The table lists transverse speed of sound, volume per atom and density of states near the Fermi level for 7 crystals of three elements. All values were calculated at the r2SCAN level with the unnamed code.

```
crystal            transverse speed of sound (km/s)  volume per atom (Å³)  DOS within 0.2 eV of the Fermi level (states/eV per atom)
HfNbB4 (P6/mmm)                               5.083                  9.54                                                       0.22
ZrV3N4 (Pm-3m)                                5.182                  9.65                                                       0.82
LiCo2Si (Heusler)                             4.599                  9.89                                                       0.39
Mn2SiGe (P2_1)                                3.635                 12.65                                                       0.35
LiIn2Rh (Heusler)                             2.236                 16.88                                                       0.35
Ti3Ta3Al2 (R32)                               2.410                 16.94                                                       1.33
Ca3SiN (Pm-3m)                                4.135                 21.90                                                       0.73
```

The highest transverse speed of sound in the table is that of ZrV3N4 (5.182 km/s), the lowest that of LiIn2Rh (2.236 km/s). A larger volume per atom mostly goes with a lower transverse speed of sound. The tendency does not hold for Ca3SiN compared with LiIn2Rh. Although Ca3SiN has the larger volume per atom (21.90 Å³, against 16.88 Å³ for LiIn2Rh), its transverse speed of sound of 4.135 km/s is higher than the 2.236 km/s of LiIn2Rh.